Using r2SCAN in VASP, we calculated the band gaps of 9 crystals of space group Immm, and the results are listed below. Structure relaxation was done separately, with PBE, ahead of the calculations reported here. The column for mean atomic mass is taken from the formula of each crystal, not from the calculations.

```
crystal,band gap (eV),mean atomic mass (u)
Y3Sb2As,0.00,97.5
YSc2N3,0.42,36.8
Mg2ZnO3,3.37,27.0
Al2BN3,2.73,17.8
Ti3SiO8,1.96,25.0
ZrTaGe2,0.00,104.4
Co3Cu2,0.00,60.8
Hf2GeSnO8,2.46,56.4
Sc6InN7,0.79,34.5
```

On the whole, mean atomic mass and band gap pull in opposite directions here: where the mean atomic mass is higher, the band gap is usually smaller. Exceptions exist. For Hf2GeSnO8, the mean atomic mass is 56.4 u and the band gap 2.46 eV, for Sc6InN7 they are 34.5 u and 0.79 eV, so the mean atomic mass of Hf2GeSnO8 is higher while its band gap is larger. Splitting the table, the 3 entries that contain oxygen come out at a mean band gap of 2.60 eV, compared with 0.66 eV for the remainder.